Each row gives surface energy and mean nearest-neighbour distance for one of 15 films that contain strontium. The values come from PET-MAD-S 1.6 calculations in UPET 0.3.1.

| crystal | crystal structure | film | surface energy (J/m²) | mean nearest-neighbour distance (Å) |
|---|---|---|---|---|
| SrLa(11-20) | WC type | 7.7 Å | 0.56 | 3.6409 |
| BaSrMg2(010) | Cm | 6.1 Å | 0.43 | 3.2350 |
| SrCaGe(100) | Pnma | 8.2 Å | 0.72 | 3.1255 |
| SrCaBr4(11-20) | R-3m | 5.2 Å | 0.20 | 2.9180 |
| SrSnSe2(11-20) | R-3m | 8.8 Å | 0.45 | 2.8112 |
| SrAl4(100) | I4/mmm | 6.6 Å | 0.90 | 2.7953 |
| SrAgBiSe3(010) | P2_1/m | 4.2 Å | 0.41 | 2.7048 |
| SrCdSbF(100) | P4/nmm | 8.9 Å | 0.59 | 2.6076 |
| SrPd2As2(100) | I4/mmm | 4.4 Å | 0.76 | 2.5607 |
| Sr2N(11-20) | R-3m | 9.5 Å | 0.64 | 2.4153 |
| SrF2(311) | fluorite | 10.6 Å | 1.02 | 2.3703 |
| SrZnNF(100) | P4/nmm | 3.7 Å | 0.76 | 2.1843 |
| SrW2O6(010) | C2/m | 4.4 Å | 1.08 | 1.8848 |
| SrB6(110) | Pm-3m | 5.9 Å | 3.25 | 1.8461 |
| Sr2MgB2O6(100) | C2/m | 3.9 Å | 1.17 | 1.6522 |

The surface energy and the mean nearest-neighbour distance tend to move in opposite directions in this table. Compare SrCaGe(100) with SrAgBiSe3(010). The surface energy is 0.72 J/m² for SrCaGe(100) and 0.41 J/m² for SrAgBiSe3(010). The mean nearest-neighbour distance is 3.1255 Å for SrCaGe(100) and 2.7048 Å for SrAgBiSe3(010), so SrCaGe(100) has the larger mean nearest-neighbour distance despite its higher surface energy. For SrLa(11-20) the mean nearest-neighbour distance is 3.6409 Å, the largest value here. For Sr2MgB2O6(100) it is 1.6522 Å, the smallest value.